Crystals of space group C2 compared by formation energy, shear modulus, transverse speed of sound and longitudinal speed of sound

This table covers 9 crystals of space group C2. For each, it gives the formation energy, shear modulus, transverse speed of sound and longitudinal speed of sound, calculated with MACE-MPA-0 in MACE.

```
crystal        formation energy (eV/atom)  shear modulus (GPa)  transverse speed of sound (km/s)  longitudinal speed of sound (km/s)
Zn3SiGe2P6                        -0.2353                 35.3                             3.052                                5.70
Mo3Si4Ge2                         -0.3324                139.0                             4.409                                7.54
ZrTaSi2Ge2                        -0.4023                106.7                             3.630                                6.22
Al2Ga3InP6                        -0.4508                 41.3                             3.397                                6.22
Zr3Si3N8                          -1.1261                 57.9                             3.554                                6.90
Al3AsP2O12                        -2.6038                 29.7                             3.345                                4.90
LaY3Ta2Nb2O16                     -3.3442                 57.9                             3.011                                5.75
Lu2TaNbO8                         -3.3801                 70.4                             2.858                                5.42
LaYTa2O8                          -3.4218                 61.2                             2.869                                5.43
```

Mo3Si4Ge2 has the highest transverse speed of sound, 4.409 km/s. Lu2TaNbO8 has the lowest transverse speed of sound, 2.858 km/s. In most cases, a higher transverse speed of sound goes with a higher longitudinal speed of sound. An exception is Al3AsP2O12. Its transverse speed of sound of 3.345 km/s is higher than the 3.011 km/s of LaY3Ta2Nb2O16. Its longitudinal speed of sound of 4.90 km/s is lower than the 5.75 km/s of LaY3Ta2Nb2O16. The 4 crystals that contain oxygen have a mean transverse speed of sound of 3.021 km/s. The others have a mean of 3.608 km/s. Al2Ga3InP6 and Al3AsP2O12 have nearly the same transverse speed of sound, 3.397 km/s and 3.345 km/s. Their longitudinal speeds of sound differ clearly: 6.22 km/s and 4.90 km/s.